Table of band gaps for crystals that contain barium

The band gaps shown here for 13 crystals that contain barium come from WC calculations run in ABINIT 10.8.3. Relaxation of the structures had been done with PBEsol in advance. The mean atomic mass is not a calculated result but follows from the formula.

\begin{tabular}{lrr}
\hline
crystal & band gap (eV) & mean atomic mass (u) \\
\hline
Ba2SrF6 (P-3m1) & 6.817 & 52.9 \\
BaSrPbF6 (P3m1) & 4.843 & 60.7 \\
Ba2SrHf3O9 (P4/mmm) & 3.632 & 69.4 \\
BaZrHfPbO6 (Pmmm) & 3.392 & 71.0 \\
Ba2ZrTiO6 (Amm2) & 2.721 & 51.0 \\
Ba2CeZrO6 (P4/mmm) & 2.291 & 60.2 \\
Ba2ZrTiO6 (P4/mmm) & 2.277 & 51.0 \\
BaSrTi2O6 (Fm-3m) & 1.822 & 41.7 \\
BaSrTi2O6 (I4mm) & 1.818 & 41.7 \\
Ba3ZrTi2O9 (P4mm) & 1.810 & 49.5 \\
BaTiO3 (cubic perovskite) & 1.783 & 46.6 \\
Ba2NaBrO6 (Fm-3m) & 0.797 & 47.4 \\
BaMoP2O8 (C2/m) & 0.000 & 35.3 \\
\hline
\end{tabular}

Crystals with a larger band gap mostly have a higher mean atomic mass as well. One exception is Ba2SrF6: its band gap is larger than that of BaZrHfPbO6 (6.817 eV against 3.392 eV), yet its mean atomic mass is lower (52.9 u against 71.0 u).